Calculated effective hole mass and minimum direct gap for crystals that contain oxygen

Below are 13 crystals that contain oxygen. For each, the effective hole mass and minimum direct gap are given. The values come from BLYP calculations in SIESTA 5.4.2. The geometries come from an earlier relaxation with r2SCAN.

| crystal | structure | hole mass (mₑ) | minimum direct gap (eV) |
|---|---|---|---|
| BaHfSi3O9 | P-6c2 | 2.857 | 5.1 |
| SiGeO4 | P-3m1 | 1.880 | 3.7 |
| ZrHfSi2O8 | Imm2 | 1.775 | 3.0 |
| ZrHf2GeO8 | R3m | 1.118 | 2.3 |
| Ba2Bi2O5 | P2_1/c | 1.499 | 2.1 |
| SiCO4 | P-3m1 | 1.291 | 1.9 |
| Ca2PbO4 | Pbam | 1.901 | 1.8 |
| PbTiO3 | cubic perovskite | 0.444 | 1.7 |
| SnSiO4 | P-3m1 | 2.173 | 1.6 |
| Ba3TiSn2O9 | P4/mmm | 1.880 | 1.5 |
| MgZnCdO3 | P2_1/m | 0.914 | 1.3 |
| HfSi2PbO8 | Imm2 | 1.771 | 1.3 |
| TiMnO3 | R3c | 4.870 | 1.2 |

The largest effective hole mass belongs to TiMnO3, at 4.870 mₑ. The smallest effective hole mass belongs to PbTiO3, at 0.444 mₑ. In this table the minimum direct gap and the effective hole mass show no clear relation.